Rigid-ion Morse calculations in LAMMPS supply the mean nearest-neighbour distance and surface energy for the 14 films with (11-20) faces of this table.

| crystal | crystal structure | film | mean nearest-neighbour distance (Å) | surface energy (J/m²) |
|---|---|---|---|---|
| ZnGeO3(11-20) | R-3 | 7.5 Å | 1.843 | 1.86 |
| BaSrO2(11-20) | R-3m | 9.6 Å | 2.574 | 1.01 |
| LiAlO2(11-20) | R-3m | 5.6 Å | 1.832 | 2.58 |
| MgTiO3(11-20) | R3c | 5.1 Å | 1.880 | 1.69 |
| CuScO2(11-20) | P6_3/mmc | 8.0 Å | 1.920 | 1.17 |
| Sc2O3(11-20) | R-3 | 10.7 Å | 2.054 | 1.62 |
| MgZnO2(11-20) | P3m1 | 8.2 Å | 1.942 | 1.27 |
| CaSnO3(11-20) | R-3 | 5.5 Å | 2.035 | 1.58 |
| MgZn2O3(11-20) | P3m1 | 6.5 Å | 1.918 | 1.28 |
| MgZn3O4(11-20) | R3m | 4.8 Å | 1.911 | 1.29 |
| Mg3ZnO4(11-20) | R-3m | 7.5 Å | 2.046 | 2.00 |
| MgNiO2(11-20) | R-3m | 4.5 Å | 2.058 | 2.08 |
| ZnSiO3(11-20) | R3m | 9.4 Å | 1.730 | 0.34 |
| MgSnO3(11-20) | R-3 | 7.9 Å | 1.983 | 1.92 |

The highest surface energy is found for LiAlO2(11-20) and the lowest for ZnSiO3(11-20), with 2.58 J/m² and 0.34 J/m². The mean nearest-neighbour distance and the surface energy vary here without a clear connection.